For this exercise, 6 crystals of two elements were calculated with revPBE in GPAW 26.7.0, and the table gives their minimum optical phonon frequency and minimum direct gap.

```
crystal,min. optical phonon at Γ (cm⁻¹),minimum direct gap (eV)
MgF2 (fluorite),211,6.82
CaF2 (fluorite),209,7.42
SrF2 (fluorite),178,6.95
CdF2 (fluorite),175,3.50
BaF2 (fluorite),151,6.80
ScF3 (ReO3 type),116,6.57
```

On the whole, a higher minimum optical phonon frequency goes with a larger minimum direct gap in this table. A case that runs against it is MgF2, whose minimum optical phonon frequency of 211 cm⁻¹ exceeds the 209 cm⁻¹ of CaF2, while its minimum direct gap of 6.82 eV is smaller than the value for CaF2, 7.42 eV. Compare SrF2 with CdF2. Their minimum optical phonon frequencies are almost equal, 178 cm⁻¹ and 175 cm⁻¹, while their minimum direct gaps differ clearly: 6.95 eV against 3.50 eV.